For 11 oxygen vacancies, the outward shift of the neighbours and defect formation energy listed here were calculated with SevenNet-0, using SevenNet 0.13.0.

```
crystal,crystal structure,defect,mean outward shift of neighbours (Å),defect formation energy (eV)
ScNb2InO8,P2,"O vacancy (next to 1 In, 1 Nb and 1 Sc), cell of 23 atoms",-0.13,4.921
MgZnO2,Cm,"O vacancy (site 3 of 8), cell of 31 atoms",-0.08,5.473
Lu3GaO6,R-3,"O vacancy (site 1 of 2), cell of 39 atoms",-0.04,6.255
Sc2AlInO6,R3,"O vacancy (site 1 of 2), cell of 39 atoms",0.04,4.532
RuO2,P4_2/mnm,"O vacancy, cell of 23 atoms",0.13,3.166
ZrHfO4,P-4m2,"O vacancy (next to 2 Hf), cell of 23 atoms",0.04,6.480
MgZn2O3,I-4m2,"O vacancy (next to 4 Zn), cell of 29 atoms",-0.22,4.566
TaAsO5,Pnma,"O vacancy (site 4 of 4), cell of 27 atoms",0.02,1.997
ZnCdO2,P3m1,"O vacancy (site 4 of 6), cell of 35 atoms",0.40,3.818
Mg2ZnCdO4,P4/mmm,"O vacancy (next to 2 Cd and 4 Mg), cell of 31 atoms",-0.10,4.673
TiO,C2/m,"O vacancy (site 3 of 3), cell of 29 atoms",0.06,5.550
```

Judging from this table, the outward shift of the neighbours says little about the defect formation energy. The 3 crystals that contain magnesium have a mean outward shift of the neighbours of -0.13 Å, the others one of 0.07 Å. The outward shift of the neighbours ranges from -0.22 Å for the O vacancy in MgZn2O3 to 0.40 Å for the O vacancy in ZnCdO2. The defects are neutral, and their energies are for atoms exchanged with the pure elements.